Calculations with PBEsol in CP2K give the minimum direct gap and ionisation energy of the 9 films that contain oxygen listed in the table below. A word on the structures: they were relaxed with r2SCAN before the calculations reported here.

```
crystal           crystal structure    film  minimum direct gap (eV)  ionisation energy (eV)
Na3In2CoO6(010)                C2/m  14.1 Å                      0.6                    3.74
Bi2TeO2(101)                 I4/mmm   3.8 Å                      1.4                    4.62
MgHfIn2O6(11-20)              P-3m1   3.5 Å                      2.1                    6.27
BaO2(001)                    I4/mmm  13.5 Å                      2.2                    4.40
ZrHf3O8(100)                   Cmmm  10.3 Å                      2.7                    7.07
TiO2(11-20)                  P6_222   6.7 Å                      2.7                    6.88
ScTaO4(010)                     P-1  10.2 Å                      2.8                    3.72
LiHC2O2(010)                    P-1   4.7 Å                      3.0                    6.19
HfO2(001)                  P4_2/mnm   8.0 Å                      3.4                    5.23
```

The minimum direct gap and the ionisation energy do not appear to be related in any clear way for these crystals. The minimum direct gap spans a range from 0.6 eV for Na3In2CoO6(010) up to 3.4 eV for HfO2(001).